## Crystals of space group I-42m and their calculated band gap and lattice parameter a

For 7 crystals of space group I-42m, the band gap and lattice parameter a listed in the table are results of calculations carried out with the unnamed code at the r2SCAN+SOC level. Only the mean atomic mass is independent of the calculations, being determined by the formula alone.

```
crystal     band gap (eV)  mean atomic mass (u)  a (Å)
ZrHf3O8               5.0                 62.89   5.07
Cu3SbS4               0.0                 55.08   5.37
MgCu2SiSe4            1.2                 61.92   5.68
CdAg2SiTe4            0.4                108.33   6.31
CdAg2GeTe4            0.0                113.90   6.36
CdAg2SnTe4            0.0                119.66   6.46
CaRu4Sn6              0.0                105.15   6.89
```

On the whole, the lattice parameter a and the mean atomic mass rise together: where the lattice parameter a is larger, the mean atomic mass is usually higher too. A counterexample is provided by CaRu4Sn6, whose lattice parameter a is larger than that of CdAg2GeTe4 (6.89 Å against 6.36 Å) while its mean atomic mass is lower (105.15 u against 113.90 u). Replacing one element by the next heavier member of its group, as in CdAg2SiTe4 6.31 Å, CdAg2GeTe4 6.36 Å, CdAg2SnTe4 6.46 Å, raises the lattice parameter a each time.